# Calculated lattice parameter b, transverse speed of sound and formation energy for crystals of space group Imma

For 8 crystals of space group Imma I calculated the lattice parameter b, transverse speed of sound and formation energy with PBE, using the unnamed plane-wave code, and collected the results in the table below.

```
crystal	b (Å)	transverse speed of sound (km/s)	formation energy (eV/atom)
La2ZrHfO7	7.67	3.5	-3.5122
ScZnGaO4	6.18	3.7	-2.2965
MgZnSnO4	6.18	3.2	-1.8071
CrAlCdS4	7.33	3.0	-0.8502
ScInN2	9.20	4.1	-0.7273
ZnCdSiS4	7.29	2.5	-0.5006
SnSeS	7.79	2.1	-0.3523
Cd2AgCCl	9.08	1.8	0.2694
```

Of all the entries, Cd2AgCCl has the lowest transverse speed of sound (1.8 km/s), while ScInN2 has the highest (4.1 km/s). On the whole, transverse speed of sound and formation energy move in opposite directions here. Where the transverse speed of sound is higher, the formation energy is usually lower. Compare ScInN2 with La2ZrHfO7. Although ScInN2 has the higher transverse speed of sound, 4.1 km/s against 3.5 km/s, its formation energy of -0.7273 eV/atom is higher than that of La2ZrHfO7, -3.5122 eV/atom. Splitting the table helps here: 3 crystals contain cadmium, with a mean transverse speed of sound of 2.4 km/s, while the others average 3.3 km/s.